The table lists the outward shift of the neighbours and defect formation energy of 18 point defects in crystals that contain iridium, calculated with PET-MAD-S 1.6 in UPET 0.3.1.

| crystal | crystal structure | defect | mean outward shift of neighbours (Å) | defect formation energy (eV) |
|---|---|---|---|---|
| YIr2Si2 | I4/mmm | Y vacancy, cell of 24 atoms | 0.00 | 4.2 |
| Al4CuIr | R-3m | Cu vacancy, cell of 23 atoms | 0.06 | 1.4 |
| Al4Ir2Ru2Mo | P3m1 | Ru-on-Ir antisite (next to 7 Al and 1 Ru), cell of 36 atoms | -0.02 | 1.3 |
| PdPtIr2Si4 | Pm | Pt vacancy, cell of 31 atoms | -0.08 | 2.4 |
| Sc4Al2CuIr | R-3m | Sc vacancy (next to 4 Al, 3 Cu and 1 Ir), +0.5% biaxial strain in the (0001) plane, cell of 31 atoms | -0.59 | 1.9 |
| LiAgIr2O6 | R3 | Ag-on-Li antisite, cell of 40 atoms | 0.18 | 3.7 |
| RhIr3 | I4/mmm | Rh-on-Ir antisite (site 1 of 2), cell of 32 atoms | 0.00 | -0.1 |
| Al2RhIr | P4/mmm | Ir vacancy, cell of 31 atoms | -0.09 | 1.7 |
| Ta2NbIr | Heusler | Ir-on-Nb antisite, cell of 32 atoms | -0.01 | -0.4 |
| HfTiIr2Si4 | Pm | Hf vacancy, cell of 31 atoms | -0.16 | 1.4 |
| TaAl4Ir5 | P4/mmm | Al-on-Ir antisite (8-fold site), cell of 40 atoms | 0.06 | 2.2 |
| PdPt2IrSi4 | Pm | Pd vacancy, +2% biaxial strain in the (001) plane, cell of 31 atoms | -0.05 | 2.3 |
| Ti4NbIr2Re | R-3m | Re-on-Ir antisite, cell of 32 atoms | 0.00 | 1.2 |
| IrSb3 | Im-3 | Ir-on-Sb antisite, cell of 32 atoms | -0.12 | 4.3 |
| IrO2 | P4_2/mnm | Ir vacancy, cell of 23 atoms | 0.10 | 3.9 |
| TiIrO4 | Cmmm | Ti vacancy, cell of 23 atoms | 0.18 | 10.1 |
| CuIr | WC type | Cu vacancy, cell of 35 atoms | -0.02 | 1.5 |
| Hf2Ti5IrSi8 | Pm | Ti vacancy (site 3 of 5), cell of 31 atoms | -0.09 | 3.0 |

No clear connection between outward shift of the neighbours and defect formation energy appears among the crystals listed. Grouping the crystals helps here: the 3 that contain oxygen have a mean outward shift of the neighbours of 0.15 Å, the rest a mean of -0.07 Å.

All defects here are neutral. Their energies refer to atoms exchanged with the pure elements.